The table below lists the minimum direct gaps of 10 crystals that contain magnesium, calculated with PBE in CP2K 2026.2. These calculations were performed on structures relaxed earlier with PBEsol. The values of the mean atomic mass derive from the formula of each crystal, not from the calculations.

```
crystal      structure  minimum direct gap (eV)  mean atomic mass (u)
Mg2SiO4           Imma                    4.745                 20.10
MgSiN2          Pna2_1                    4.572                 20.10
LiMg14BiO16     P4/mmm                    2.451                 25.38
MgZnAl3GaO8        R3m                    3.963                 26.31
Mg2OsH6          Fm-3m                    3.369                 27.21
MgZnO2           P-4m2                    1.931                 30.42
MgZnGeO4          Imma                    1.976                 32.33
MgSnO3            C2/m                    1.589                 38.20
Mg3CdSn2O8        Imm2                    2.018                 39.34
SrMgHfPbO6        Pmm2                    2.040                 59.36
```

Of all entries, Mg2SiO4 shows the largest minimum direct gap, 4.745 eV, and MgSnO3 the smallest, 1.589 eV. The minimum direct gap tends to be smaller where the mean atomic mass is higher, although the trend is not strict. An exception is SrMgHfPbO6: its mean atomic mass (59.36 u) is higher than that of MgZnO2 (30.42 u), yet its minimum direct gap (2.040 eV) is larger than that of MgZnO2 (1.931 eV). It should be kept in mind that not all of these crystals are necessarily synthesisable. The calculations do not address this, and some of the structures are purely hypothetical.